The table lists the elastic constant C44, elastic constant C13 and shear modulus of 10 crystals of space group P6_3/mmc, calculated with PET-OMat-S in UPET.

```
crystal	C44 (GPa)	C13 (GPa)	shear modulus (GPa)
WMo2N3	276.11	217.3	219.15
Hf2AlN	106.06	100.0	97.98
YIn3C3	62.66	50.6	68.48
Cr2AlN	94.55	150.4	66.47
MgSc2N	18.01	23.9	35.83
Li3P	24.93	1.5	35.05
Li3As	21.41	0.6	30.96
Li3Sb	16.04	0.9	24.19
LiErTa	20.39	46.7	23.14
La2Ge	27.84	29.9	18.13
```

In most cases, the elastic constant C44 is higher where the elastic constant C13 is higher. One case against the trend: for MgSc2N the elastic constant C13 is 23.9 GPa and the elastic constant C44 is 18.01 GPa, for Li3As the elastic constant C13 is 0.6 GPa and the elastic constant C44 is 21.41 GPa. The higher elastic constant C13 here comes with the lower elastic constant C44.

For WMo2N3 the elastic constant C13 is 217.3 GPa, the highest elastic constant C13 listed. For Li3As it is 0.6 GPa, the lowest elastic constant C13 listed. Mean elastic constant C13: 122.9 GPa for the 4 crystals that contain nitrogen, 21.7 GPa for the rest. Li3P 1.5 GPa, Li3As 0.6 GPa, Li3Sb 0.9 GPa: one element replaced down the group, the elastic constant C13 not monotonic.